This table gives calculated values of the density, minimum direct gap and mean nearest-neighbour distance for 15 crystals of space group I-4. The calculations used WC as implemented in SIESTA. The mean atomic mass requires no calculation beyond the formula, so it is not a computed result.

| crystal | density (g/cm³) | minimum direct gap (eV) | mean atomic mass (u) | mean nearest-neighbour distance (Å) |
|---|---|---|---|---|
| NaGa2AgTe4 | 5.02 | 0.7 | 97.6 | 2.705 |
| Zn2SiSnAs4 | 5.09 | 0.5 | 72.2 | 2.436 |
| Si9Sn | 2.87 | 1.1 | 37.1 | 2.385 |
| Si9Ge | 2.63 | 1.2 | 32.5 | 2.367 |
| Ga2CdS4 | 4.03 | 2.2 | 54.3 | 2.342 |
| AlGaAg2S4 | 4.35 | 1.5 | 55.1 | 2.335 |
| MgCu2SnS4 | 4.01 | 0.4 | 49.8 | 2.333 |
| Al2CdS4 | 3.15 | 2.9 | 42.1 | 2.318 |
| Cu2ZnSnS4 | 4.62 | 0.2 | 54.9 | 2.313 |
| K2BaGeO4 | 3.70 | 3.0 | 44.0 | 2.116 |
| Zr2HfTiO8 | 6.81 | 3.4 | 44.7 | 1.977 |
| Zr2TiGeO8 | 5.63 | 3.4 | 35.9 | 1.881 |
| Zr2TiSiO8 | 5.21 | 3.4 | 32.2 | 1.823 |
| LiGePO4 | 3.06 | 3.1 | 24.9 | 1.722 |
| SiGeO4 | 3.12 | 4.8 | 27.5 | 1.665 |

As a rule, a larger minimum direct gap goes with a smaller mean nearest-neighbour distance, though the pattern is not strict. The trend does not hold everywhere. Compared with Cu2ZnSnS4, Si9Ge has a larger minimum direct gap (1.2 eV against 0.2 eV), but its mean nearest-neighbour distance is larger (2.367 Å against 2.313 Å). On average, the minimum direct gap is 3.5 eV for the 6 crystals that contain oxygen and 1.2 eV for the rest. The minimum direct gap ranges from 0.2 eV for Cu2ZnSnS4 to 4.8 eV for SiGeO4.